### Maximum shift of a host atom and defect formation energy of hydrogen interstitials

This table gives calculated maximum shift of a host atom and defect formation energy for 6 hydrogen interstitials. All values come from PET-OMat-S+D3(BJ) calculations that we run in UPET.

```
crystal    crystal structure                                                                    defect  max. shift of a host atom (Å)  defect formation energy (eV)
Ge3N4                  I-43d                                          H interstitial, cell of 29 atoms                           0.12                           0.1
Mg3H4Se5               P-3m1                                          H interstitial, cell of 37 atoms                           2.77                           0.4
SnSe2                 P6_3mc  H interstitial, −3% biaxial strain in the (0001) plane, cell of 25 atoms                           0.34                           0.5
MgHfTa2O8                 P2                                          H interstitial, cell of 25 atoms                           0.17                           0.6
Al2AsP                  P3m1                                          H interstitial, cell of 49 atoms                           0.62                           1.4
SrTiO3      cubic perovskite                                          H interstitial, cell of 41 atoms                           0.18                           3.1
```

We find no clear connection between the maximum shift of a host atom and the defect formation energy of these crystals.

The defects are neutral, and their energies are for atoms exchanged with the pure elements.